**Films that contain hafnium: density of states near the Fermi level and work function**

For this part of the report we calculated the density of states near the Fermi level and work function of 7 films that contain hafnium using vdW-DF-cx in VASP 6.6.1, and the results are collected in the table. For the crystal structures we relied on a previous relaxation done with PBE.

```
crystal       crystal structure                    film  DOS within 0.2 eV of the Fermi level (states/eV per atom)  work function (eV)
HfTi2N3(110)             I4/mmm                   8.7 Å                                                        0.5               2.663
ZrHf(10-10)                R-3m                   6.4 Å                                                        1.4               3.790
ZrHfN2(010)                C2/m                   7.9 Å                                                        0.6               4.030
ZrHfRu2(110)                  –  9 Å, Zr at the surface                                                        0.7               4.434
HfRu(110)                     –  9 Å, Hf at the surface                                                        0.6               4.579
HfTiRu2(110)                  –  9 Å, Ti at the surface                                                        0.8               4.601
HfAlRu2(110)                  –  9 Å, Al at the surface                                                        0.6               4.713
```

ZrHf(10-10) comes out with the highest density of states near the Fermi level in the table, 1.4 states/eV per atom, while HfTi2N3(110) has the lowest, 0.5 states/eV per atom. We looked for a link between the density of states near the Fermi level and the work function, but in this table there is no clear one.